Maximum atomic spin moment and gap between filled and empty levels for a set of point defects in crystals that contain sulfur

The table covers 8 point defects in crystals that contain sulfur. Each row gives maximum atomic spin moment and gap between filled and empty levels as calculated with PBEsol, using the unnamed code.

```
crystal     crystal structure                             defect  max. spin moment of an atom (μB)  gap between filled and empty levels (eV)
InBiS3                      –  Sn-doped, sheet, cell of 35 atoms                              0.16                                      0.14
AgCSN                    C2/c         Sb-doped, cell of 32 atoms                              0.10                                      0.05
GeSnSeS3                   P1         As-doped, cell of 36 atoms                              0.27                                      0.34
Mg2ZnCd2S5               Imm2         As-doped, cell of 30 atoms                              0.33                                      0.05
Cu2SiS3                    Cc         Fe-doped, cell of 36 atoms                              2.93                                      0.00
MgBe4Se4S                Imm2         Sb-doped, cell of 50 atoms                              0.15                                      0.42
CuInS2                  P-4m2         Co-doped, cell of 32 atoms                              1.59                                      0.00
Mg2ZnSe2S              Cmc2_1         Cu-doped, cell of 48 atoms                              0.32                                      0.00
```

On the whole, the gap between filled and empty levels falls as the maximum atomic spin moment rises: where the maximum atomic spin moment is larger, the gap between filled and empty levels tends to be smaller. Compare As-doped GeSnSeS3 with Sb-doped AgCSN. The maximum atomic spin moment is 0.27 μB for As-doped GeSnSeS3 and 0.10 μB for Sb-doped AgCSN. The gap between filled and empty levels is 0.34 eV and 0.05 eV. So As-doped GeSnSeS3 has the larger maximum atomic spin moment and yet the larger gap between filled and empty levels. Of the crystals in the table, 3 contain selenium. Their mean gap between filled and empty levels is 0.25 eV, against 0.05 eV for the others.